## Table of band gap, mean nearest-neighbour distance and formation energy for crystals that contain zirconium

Listed here are 13 crystals that contain zirconium with their band gap, mean nearest-neighbour distance and formation energy. These are calculated values, obtained with MS-PBEl in VASP 6.6.1, not measurements.

| crystal | structure | band gap (eV) | mean nearest-neighbour distance (Å) | formation energy (eV/atom) |
|---|---|---|---|---|
| ZrTiO4 | I-4m2 | 2.58 | 1.998 | -3.22 |
| ZrSnO4 | I4_1/a | 3.44 | 2.025 | -2.43 |
| ZrSn3O8 | I-42m | 2.02 | 2.034 | -1.93 |
| Zr3SnO8 | I-42m | 3.97 | 2.046 | -2.92 |
| ZrMoN2 | P-6m2 | 0.00 | 2.194 | -0.75 |
| ZrTiN2 | P-6m2 | 0.00 | 2.199 | -1.56 |
| ZrTiCN | R3m | 0.00 | 2.216 | -1.29 |
| ZrNbN2 | P-6m2 | 0.00 | 2.231 | -1.33 |
| ZrHfN2 | P-6m2 | 0.00 | 2.271 | -1.66 |
| ZrHf2AlN | Cmc2_1 | 0.00 | 2.365 | -0.95 |
| Zr5HfAl2N2 | Amm2 | 0.00 | 2.392 | -0.98 |
| Zr3AlN | Cmcm | 0.00 | 2.399 | -0.99 |
| Zr2AlSi2 | Immm | 0.00 | 2.584 | -0.74 |

Among these crystals the mean nearest-neighbour distance is largest for Zr2AlSi2 and smallest for ZrTiO4, with values of 2.584 Å and 1.998 Å. The band gap and the mean nearest-neighbour distance tend to run in opposite directions here. Where the band gap is larger, the mean nearest-neighbour distance is mostly smaller. One exception is Zr3SnO8. Its band gap is larger than that of ZrTiO4 (3.97 eV against 2.58 eV), yet its mean nearest-neighbour distance is larger (2.046 Å against 1.998 Å).